The table below lists the maximum gap near the Fermi level and change in volume per atom of 9 point defects in crystals that contain hafnium, calculated with PBEsol in the unnamed plane-wave code.

| crystal | crystal structure | defect | max. gap near the Fermi level (eV) | change in volume (%) |
|---|---|---|---|---|
| Hf2TiO6 | C222 | 12.5% Ag | 2.084 | -7.192 |
| Hf2AlPt2Sb | I-42d | Ta-doped, cell of 24 atoms | 1.059 | -0.609 |
| SrHfO3 | I4/mcm | 12.5% Ta | 3.790 | -0.588 |
| La2MgHfO6 | P2_1/c | 4.17% N | 3.291 | 0.454 |
| Mg2HfGeO6 | R3 | Bi-doped, cell of 40 atoms | 2.213 | 1.174 |
| HfSnO4 | P-42_1m | Er-doped, cell of 24 atoms | 2.065 | 1.363 |
| Ba3ZrHf2O9 | P4/mmm | Bi-doped, cell of 30 atoms | 1.480 | 2.023 |
| HfO2 | rutile | 25% N | 2.051 | 3.236 |
| HfGeO4 | I4_1/a | Cl-doped, cell of 24 atoms | 2.764 | 5.835 |

At the top of the maximum gap near the Fermi level range sits SrHfO3 with 12.5% Ta with 3.790 eV. At the bottom is Ta-doped Hf2AlPt2Sb with 1.059 eV. No clear relation between maximum gap near the Fermi level and change in volume per atom shows up in this table. With a maximum gap near the Fermi level of 2.084 eV for Hf2TiO6 with 12.5% Ag and 2.051 eV for HfO2 with 25% N, the two are close in maximum gap near the Fermi level. Their changes in volume per atom, -7.192 % and 3.236 %, are not.